**A table of density and Fermi velocity for crystals that contain copper**

I calculated the density and Fermi velocity of 13 crystals that contain copper with PW91, using SIESTA, and the values are collected below.

| crystal | density (g/cm³) | mean Fermi velocity (×10⁵ m/s) |
|---|---|---|
| AlCu (R-3m) | 5.499 | 9.796 |
| Al2CuAg (Imm2) | 6.066 | 9.164 |
| AlNiCuAg (F-43m) | 7.748 | 7.809 |
| CuPt (Cmmm) | 15.098 | 7.452 |
| MgCuPCl (Pmm2) | 2.817 | 4.630 |
| NiCu2 (I4/mmm) | 8.976 | 4.398 |
| CuRu2 (CdI2 type) | 10.852 | 3.899 |
| Cu2AgIr (C2/m) | 12.402 | 3.806 |
| CuIr (P4/mmm) | 15.766 | 3.408 |
| CuPt (CsCl type) | 15.559 | 3.152 |
| CuO (P4_2/mmc) | 5.893 | 2.978 |
| Cu2PtW (P4/mmm) | 14.803 | 2.776 |
| AlCuO2 (R3m) | 4.418 | 1.339 |

- At the top of the range in density is CuIr with 15.766 g/cm³, at the bottom MgCuPCl with 2.817 g/cm³.
- In this table I see no clear relation between the density and the Fermi velocity.
- CuPt (Cmmm) and Cu2PtW have nearly the same density (15.098 g/cm³ and 14.803 g/cm³) but clearly different Fermi velocities (7.452 ×10⁵ m/s and 2.776 ×10⁵ m/s).
- Split by whether they contain platinum, the crystals give mean densities of 15.153 g/cm³ (the 3 that do) and 8.044 g/cm³ (the rest).